## Point defects in crystals that contain selenium: distance to the site's neighbours and maximum gap near the Fermi level

This section reports calculated distance to the site's neighbours and maximum gap near the Fermi level for 19 point defects in crystals that contain selenium. All values come from PBE+D3(BJ) calculations carried out in VASP 6.6.1.

```json
[
  {"crystal": "HfSeS", "crystal structure": "Cm", "defect": "11.1% N", "mean distance to neighbours (Å)": 2.044, "max. gap near the Fermi level (eV)": 0.66},
  {"crystal": "Al2SeS", "crystal structure": "P-6m2", "defect": "P-doped, cell of 32 atoms", "mean distance to neighbours (Å)": 2.321, "max. gap near the Fermi level (eV)": 0.92},
  {"crystal": "Mo2TeSeS2", "crystal structure": "P3m1", "defect": "Nb-doped, −3% biaxial strain in the (0001) plane, cell of 24 atoms", "mean distance to neighbours (Å)": 2.400, "max. gap near the Fermi level (eV)": 0.45},
  {"crystal": "WMoSeS3", "crystal structure": "P3m1", "defect": "P-doped, cell of 24 atoms", "mean distance to neighbours (Å)": 2.407, "max. gap near the Fermi level (eV)": 0.63},
  {"crystal": "W4SeS7", "crystal structure": "Pm", "defect": "7.14% P", "mean distance to neighbours (Å)": 2.419, "max. gap near the Fermi level (eV)": 0.61},
  {"crystal": "WMoSe4", "crystal structure": "P-6m2", "defect": "6.25% Cl, +0.75% biaxial strain in the (0001) plane", "mean distance to neighbours (Å)": 2.510, "max. gap near the Fermi level (eV)": 0.64},
  {"crystal": "Mo4Se3S5", "crystal structure": "Pm", "defect": "20% Cl", "mean distance to neighbours (Å)": 2.530, "max. gap near the Fermi level (eV)": 0.30},
  {"crystal": "WSeS", "crystal structure": "P-3m1", "defect": "As-doped, +1.5% biaxial strain in the (0001) plane, cell of 24 atoms", "mean distance to neighbours (Å)": 2.536, "max. gap near the Fermi level (eV)": 0.42},
  {"crystal": "W3MoSe4S4", "crystal structure": "Cm", "defect": "25% Cl", "mean distance to neighbours (Å)": 2.544, "max. gap near the Fermi level (eV)": 0.29},
  {"crystal": "Sn2SeS3", "crystal structure": "P3m1", "defect": "P-doped, cell of 24 atoms", "mean distance to neighbours (Å)": 2.586, "max. gap near the Fermi level (eV)": 0.36},
  {"crystal": "GaSe", "crystal structure": "P6_3/mmc", "defect": "Sb-doped, cell of 32 atoms", "mean distance to neighbours (Å)": 2.612, "max. gap near the Fermi level (eV)": 0.52},
  {"crystal": "In2TeSe", "crystal structure": "R3m", "defect": "7.14% Zn, −4.5% biaxial strain in the (0001) plane", "mean distance to neighbours (Å)": 2.628, "max. gap near the Fermi level (eV)": 0.66},
  {"crystal": "W2Se3S", "crystal structure": "P3m1", "defect": "8.33% Br", "mean distance to neighbours (Å)": 2.629, "max. gap near the Fermi level (eV)": 0.35},
  {"crystal": "MoSeS", "crystal structure": "P-6m2", "defect": "Br-doped, cell of 24 atoms", "mean distance to neighbours (Å)": 2.645, "max. gap near the Fermi level (eV)": 0.38},
  {"crystal": "Sn4Se3S5", "crystal structure": "Pm", "defect": "Cl-doped, cell of 24 atoms", "mean distance to neighbours (Å)": 2.781, "max. gap near the Fermi level (eV)": 0.62},
  {"crystal": "BiSeI", "crystal structure": "Pnma", "defect": "25% As", "mean distance to neighbours (Å)": 2.811, "max. gap near the Fermi level (eV)": 0.75},
  {"crystal": "ZrHfSeS3", "crystal structure": "P3m1", "defect": "I-doped, cell of 24 atoms", "mean distance to neighbours (Å)": 2.944, "max. gap near the Fermi level (eV)": 0.31},
  {"crystal": "Bi2TeSe2", "crystal structure": "R-3m", "defect": "Sn-doped, cell of 35 atoms", "mean distance to neighbours (Å)": 3.001, "max. gap near the Fermi level (eV)": 0.43},
  {"crystal": "Sb2SeSI2", "crystal structure": "Pmn2_1", "defect": "Pb-doped, cell of 24 atoms", "mean distance to neighbours (Å)": 3.044, "max. gap near the Fermi level (eV)": 1.39}
]
```

There is no evident trend linking the distance to the site's neighbours to the maximum gap near the Fermi level across these entries. The maximum gap near the Fermi level ranges from 0.29 eV for W3MoSe4S4 with 25% Cl up to 1.39 eV for Pb-doped Sb2SeSI2.